**Crystals that contain sodium: calculated band gaps**

The table lists the band gaps of 7 crystals that contain sodium, calculated with r2SCAN in Quantum ESPRESSO 7.5. The crystal structures had been relaxed beforehand with a different method, LDA. The mean atomic mass column is derived from the formula, not from the calculations.

| crystal | structure | band gap (eV) | mean atomic mass (u) |
|---|---|---|---|
| CsNa2 | P6_3/mmc | 0.00 | 59.6 |
| NaLaTi2O6 | P4/mmm | 2.57 | 35.4 |
| KNaH4N2 | Pm | 2.60 | 11.8 |
| NaTaO3 | R3c | 3.08 | 50.4 |
| Na2TaNbO6 | R3 | 3.10 | 41.6 |
| NaNbO3 | R3c | 3.19 | 32.8 |
| Na3ICl2 | P-6m2 | 3.31 | 44.5 |

The largest band gap in the table belongs to Na3ICl2, at 3.31 eV, and the smallest to CsNa2, at 0.00 eV. No clear trend links the mean atomic mass to the band gap here. The mean band gap is 2.98 eV for the 4 crystals that contain oxygen and 1.97 eV for the others.